# Band gap and ionisation energy of films with (100) faces

For each of 12 films with (100) faces, the band gap and ionisation energy were calculated using PBE as implemented in Quantum ESPRESSO, and the results are collected in the following table. The atomic positions and cell parameters used were those obtained from a previous PBEsol relaxation.

```json
[
  {"crystal": "VBS4(100)", "crystal structure": "I-4", "film": "5.0 Å", "band gap (eV)": 0.49, "ionisation energy (eV)": 5.9},
  {"crystal": "Sc2AlN3(100)", "crystal structure": "Cmc2_1", "film": "16.0 Å", "band gap (eV)": 0.87, "ionisation energy (eV)": 2.7},
  {"crystal": "SiGe(100)", "crystal structure": "Pmma", "film": "5.9 Å, H-capped", "band gap (eV)": 1.56, "ionisation energy (eV)": 4.7},
  {"crystal": "RbLiS(100)", "crystal structure": "P4/nmm", "film": "13.1 Å", "band gap (eV)": 2.29, "ionisation energy (eV)": 3.8},
  {"crystal": "Ga2O3(100)", "crystal structure": "–", "film": "12 Å, Ga at the surface", "band gap (eV)": 2.30, "ionisation energy (eV)": 7.0},
  {"crystal": "Ta2O5(100)", "crystal structure": "Pmmn", "film": "9.6 Å", "band gap (eV)": 2.40, "ionisation energy (eV)": 6.1},
  {"crystal": "HfO2(100)", "crystal structure": "P4_2/nmc", "film": "8.9 Å", "band gap (eV)": 3.22, "ionisation energy (eV)": 5.0},
  {"crystal": "ZrHfO4(100)", "crystal structure": "Pmmn", "film": "7.1 Å", "band gap (eV)": 3.57, "ionisation energy (eV)": 5.8},
  {"crystal": "ZrO2(100)", "crystal structure": "Pca2_1", "film": "10.5 Å", "band gap (eV)": 3.58, "ionisation energy (eV)": 7.3},
  {"crystal": "TaAlO4(100)", "crystal structure": "C2/m", "film": "11.6 Å", "band gap (eV)": 4.03, "ionisation energy (eV)": 7.6},
  {"crystal": "HfSiO4(100)", "crystal structure": "P4/nbm", "film": "10.1 Å", "band gap (eV)": 4.14, "ionisation energy (eV)": 7.5},
  {"crystal": "SiO2(100)", "crystal structure": "P4_32_12", "film": "5.0 Å", "band gap (eV)": 5.76, "ionisation energy (eV)": 8.5}
]
```

The ionisation energy ranges from 2.7 eV for Sc2AlN3(100) to 8.5 eV for SiO2(100). The band gap and the ionisation energy are positively correlated in this set, in that a larger band gap usually goes together with a higher ionisation energy. The trend does not hold for RbLiS(100) and VBS4(100). The band gap is larger for RbLiS(100) (2.29 eV) than for VBS4(100) (0.49 eV), but the ionisation energy of RbLiS(100), 3.8 eV, is lower than the 5.9 eV of VBS4(100). The same departure from the trend is seen for ZrHfO4(100) and Ga2O3(100): the band gap is larger for ZrHfO4(100) (3.57 eV) than for Ga2O3(100) (2.30 eV), but the ionisation energy of ZrHfO4(100) (5.8 eV) is lower than that of Ga2O3(100) (7.0 eV). RbLiS(100) and Ga2O3(100) have almost the same band gap (2.29 eV and 2.30 eV) but clearly different values of ionisation energy (3.8 eV and 7.0 eV). A mean ionisation energy of 6.8 eV is found for the 8 crystals that contain oxygen, and a mean of 4.3 eV for all others.